PBEsol calculations with VASP 6.6.1 were performed for 20 point defects in crystals that contain sodium, and the resulting maximum shift of a host atom and defect formation energy are given in the table.

| crystal | crystal structure | defect | max. shift of a host atom (Å) | defect formation energy (eV) |
|---|---|---|---|---|
| NaRhO2 | R-3m | Na vacancy, −3% biaxial strain in the (0001) plane, cell of 27 atoms | 0.091 | 1.768 |
| NaCoO2 | R-3m | Co vacancy, cell of 27 atoms | 0.228 | 2.697 |
| NaBi | P4/mmm | Bi interstitial, cell of 33 atoms | 1.088 | 1.994 |
| NaAgO | I4/mmm | Ag-on-Na antisite, cell of 36 atoms | 0.112 | 2.299 |
| NaH2N | Fddd | Na interstitial, cell of 33 atoms | 1.095 | 0.778 |
| NaTaN2 | R-3m | N vacancy, cell of 27 atoms | 0.170 | 3.064 |
| Na2Si2Se5 | Cmcm | H interstitial, cell of 37 atoms | 0.185 | 2.032 |
| Na2Li4HgPb | P4/mmm | Na-on-Pb antisite, cell of 32 atoms | 0.222 | 1.349 |
| Na3BiO4 | P2/c | Na vacancy (site 3 of 3), cell of 31 atoms | 0.211 | 4.245 |
| NaLiNb2O6 | R3 | Li-on-Nb antisite (site 1 of 2), cell of 40 atoms | 0.405 | 12.296 |
| NaSbO3 | R-3 | Na vacancy, cell of 39 atoms | 0.164 | 5.318 |
| NaAl3H6Se2O14 | R-3m | Se interstitial, cell of 27 atoms | 1.379 | 2.959 |
| KNaMg2As2 | P4mm | Na-on-Mg antisite, cell of 24 atoms | 0.141 | 1.514 |
| Na3AgS2 | Ibam | Ag-on-Na antisite (site 1 of 2), cell of 24 atoms | 0.170 | 1.799 |
| Na2AlGaO4 | C2/m | Ga-on-Al antisite, cell of 32 atoms | 0.061 | 2.825 |
| Na2CuF4 | P2_1/c | F vacancy (3-fold site), cell of 27 atoms | 0.489 | 3.179 |
| NaMg4Sc | F-43m | Mg-on-Sc antisite, cell of 24 atoms | 0.040 | −0.354 |
| NaAuO2 | Cmcm | Au interstitial, cell of 33 atoms | 1.193 | 2.602 |
| Na2ZnBr4 | Pnma | Na vacancy (site 2 of 2), cell of 27 atoms | 0.201 | 4.371 |
| Na2CdSiO4 | C222_1 | He interstitial, cell of 33 atoms | 0.488 | 0.490 |

A clear connection between maximum shift of a host atom and defect formation energy cannot be established from these data. The upper end of the maximum shift of a host atom range is occupied by the Se interstitial in NaAl3H6Se2O14 (1.379 Å) and the lower end by the Mg-on-Sc antisite in NaMg4Sc (0.040 Å). Neutral defects are considered, with energies referenced to the pure elements as the source and sink of atoms.